Here are 16 crystals that contain selenium together with their minimum direct gaps. These values are calculated, not measured: the method is PBE0, and the program is VASP 6.6.1. All crystal structures were first relaxed with PBEsol, and the calculations were then done on those structures. The mean atomic mass listed here follows from the formula and does not depend on the calculations.

| crystal | minimum direct gap (eV) | mean atomic mass (u) |
|---|---|---|
| CdPb2SeS2 (P-3m1) | 1.899 | 111.7 |
| Zn2Cd2SeS3 (P3m1) | 3.019 | 66.3 |
| Ge2TeSe (R3m) | 1.052 | 88.0 |
| Sc2Cu2SeS3 (C2) | 3.085 | 49.0 |
| Zn2HgTeSe2 (P3m1) | 1.626 | 102.8 |
| CdHgTeSe (R3m) | 0.949 | 129.9 |
| HgPbSe2 (P3m1) | 2.010 | 141.4 |
| Cd2PbSeS2 (P3m1) | 2.781 | 95.9 |
| Zn3Be2SeS4 (R3m) | 4.724 | 42.1 |
| AlPSe4 (I-4) | 3.243 | 62.3 |
| LiSe3I (P6_3) | 2.977 | 74.2 |
| CdPbSeS (R3m) | 2.117 | 107.7 |
| CaSe (rock salt) | 4.709 | 59.5 |
| ZnHgSeS (P3m1) | 1.355 | 94.3 |
| Ta2Te2Se9 (Fdd2) | 1.665 | 102.1 |
| Cd3HgTe2SeS (P3m1) | 1.140 | 113.0 |

Here the two properties run against each other: where the mean atomic mass is higher, the minimum direct gap is usually smaller. Compare HgPbSe2 and Ge2TeSe. HgPbSe2 has the higher mean atomic mass, 141.4 u against 88.0 u. But its minimum direct gap, 2.010 eV, is larger than the 1.052 eV of Ge2TeSe. The mean minimum direct gap is 1.286 eV for the 5 crystals that contain tellurium and 2.902 eV for those that do not. The minimum direct gap ranges from 0.949 eV for CdHgTeSe up to 4.724 eV for Zn3Be2SeS4.